For 7 crystals of space group P-3m1 that contain silver, the mean nearest-neighbour distance, density and bulk modulus were calculated with r2SCAN, using the unnamed code, and the results are collected in the following table.

<table>
<tr><th>crystal</th><th>mean nearest-neighbour distance (Å)</th><th>density (g/cm³)</th><th>bulk modulus (GPa)</th></tr>
<tr><td>Ag3IBr2</td><td>2.933</td><td>6.574</td><td>42.86</td></tr>
<tr><td>ScAlAg2O4</td><td>2.038</td><td>5.897</td><td>150.41</td></tr>
<tr><td>Ag3Br2Cl</td><td>2.838</td><td>6.186</td><td>46.96</td></tr>
<tr><td>CuAgSb2</td><td>2.728</td><td>7.965</td><td>78.28</td></tr>
<tr><td>AgAuSn2</td><td>2.825</td><td>9.711</td><td>71.67</td></tr>
<tr><td>AlCu2Ag</td><td>2.595</td><td>7.812</td><td>125.28</td></tr>
<tr><td>CaLi2Ag3</td><td>2.745</td><td>5.318</td><td>41.34</td></tr>
</table>

If the crystals are compared pairwise, the one with the larger mean nearest-neighbour distance mostly has the lower bulk modulus. The trend does not hold for Ag3Br2Cl and CaLi2Ag3: although Ag3Br2Cl has the larger mean nearest-neighbour distance of the two (2.838 Å against 2.745 Å), its bulk modulus of 46.96 GPa is higher than the 41.34 GPa of CaLi2Ag3. At one end of the range lies Ag3IBr2, whose mean nearest-neighbour distance of 2.933 Å is the largest in the table. At the other end lies ScAlAg2O4, with 2.038 Å.